In this example, SIESTA and LDA were used to calculate the effective electron mass and density for 12 crystals that contain phosphorus, and the results are collected in the table below.

```
crystal           electron mass (mₑ)  density (g/cm³)
Li4PCl (R-3m)                  0.309             1.52
NaLi5P2 (P3m1)                 0.331             1.61
Li3PO4 (Pnma)                  0.638             2.54
Al2PN (Cm)                     0.300             2.84
Mg2PI (P3m1)                   0.186             2.96
B4PN3 (Cm)                     0.426             3.37
CsNa2P (Heusler)               0.296             3.44
Ga2In3P5 (I-4m2)               0.077             4.62
SrZn2P2 (P-3m1)                0.311             4.79
GaBSbP (P3m1)                  0.360             5.16
CuAu2PS4 (I-4)                 0.119             6.85
IrP2 (P2_1/c)                  0.905             9.44
```

Among these crystals, IrP2 has the largest effective electron mass (0.905 mₑ). The smallest value, 0.077 mₑ, is found for Ga2In3P5. It is worth checking whether density and effective electron mass are related. For these crystals, no clear link can be seen.